## Computed band gaps of crystals of space group I-4

The table lists the band gaps of 17 crystals of space group I-4, calculated at the LDA level with CP2K. The crystal structures entering these calculations had been optimized with PBEsol. Unlike the other columns, the mean atomic mass is determined by the formula alone and not by the calculations.

| crystal | mean atomic mass (u) | band gap (eV) |
|---|---|---|
| Al4AsP3O16 | 22.16 | 4.94 |
| Al4As3PO16 | 25.82 | 4.44 |
| Si5GeN8 | 23.22 | 3.58 |
| AlPO4 | 20.33 | 5.67 |
| Al5As4P | 46.56 | 1.52 |
| Al2AsPO8 | 23.99 | 4.62 |
| AlGaAg2S4 | 55.09 | 1.21 |
| SiGe5N8 | 35.95 | 2.19 |
| MgSi2GeN4 | 26.14 | 0.00 |
| Zn2GaPN4 | 35.94 | 2.53 |
| Cu2ZnSnSe4 | 78.38 | 0.00 |
| MnGaCu2Se4 | 70.95 | 0.00 |
| In2CdSe4 | 93.99 | 0.74 |
| Ga2CdSe4 | 81.11 | 1.23 |
| AlAsO4 | 27.65 | 4.33 |
| Sc2CdSe4 | 74.03 | 1.89 |
| Mg2SiSnN4 | 31.43 | 2.35 |

The mean atomic mass generally runs counter to the band gap, being lower in crystals whose band gap is larger. One departure from the trend concerns Sc2CdSe4 and MgSi2GeN4: the band gap of Sc2CdSe4 is larger (1.89 eV versus 0.00 eV), yet its mean atomic mass (74.03 u) is higher than that of MgSi2GeN4 (26.14 u). The mean band gap is 4.80 eV for the 5 crystals that contain oxygen and 1.44 eV for all others.